The values below are mean nearest-neighbour distance and density of states near the Fermi level of 11 crystals of two elements, computed with optB88-vdW as implemented in CP2K.

| crystal | mean nearest-neighbour distance (Å) | DOS within 0.2 eV of the Fermi level (states/eV per atom) |
|---|---|---|
| SrP6 (Pm-3m) | 2.3331 | 0.411 |
| ZnPt (CsCl type) | 2.6764 | 0.470 |
| HfSi2 (P6_422) | 2.6904 | 0.362 |
| TiSi (Cmmm) | 2.6328 | 0.588 |
| NbRu (CsCl type) | 2.7480 | 1.609 |
| NbSe2 (R3m) | 2.6342 | 1.001 |
| Ta4W5 (P-3m1) | 2.7535 | 0.634 |
| Ti2C (CdI2 type) | 2.1168 | 0.787 |
| Hf2Au (I4/mmm) | 2.9733 | 0.369 |
| LiIn (R-3m) | 3.0510 | 0.513 |
| GaSe (rock salt) | 2.7905 | 0.459 |

The density of states near the Fermi level does not follow the mean nearest-neighbour distance in any clear way here.